For 9 crystals of space group I-42m, the table gives the net spin moment per atom and volume per atom as PBE calculations in VASP 6.6.1 yield them. The calculations play no part in the mean atomic mass, which the formula already gives.

```
crystal	mean atomic mass (u)	net moment per atom (μB)	volume per atom (Å³)
Ba4Fe2CuBi8	159.76	0.00	33.65
CrCu2SnS4	53.25	0.26	20.68
FeCu2SnS4	53.74	0.49	20.09
BaIn2Co4Ge4	81.20	0.00	17.65
V8RuSi2Sn4	69.31	0.00	15.99
YCo4Ge6	69.13	0.00	15.47
BaCaRu2O6	47.55	0.39	12.57
LaSc2TiO6	37.27	0.10	12.40
V2CrO6	27.76	0.44	10.28
```

Of the crystals in the table, 3 contain oxygen. Their mean net spin moment per atom is 0.31 μB, against 0.12 μB for the remainder. The table shows a tendency for the mean atomic mass to decrease as the net spin moment per atom increases. One exception involves FeCu2SnS4 and LaSc2TiO6. Although FeCu2SnS4 has the larger net spin moment per atom, with 0.49 μB against 0.10 μB, its mean atomic mass of 53.74 u is higher than that of LaSc2TiO6, 37.27 u. Some of these crystals exist only on paper, and calculations of this kind do not show whether all of them can be made.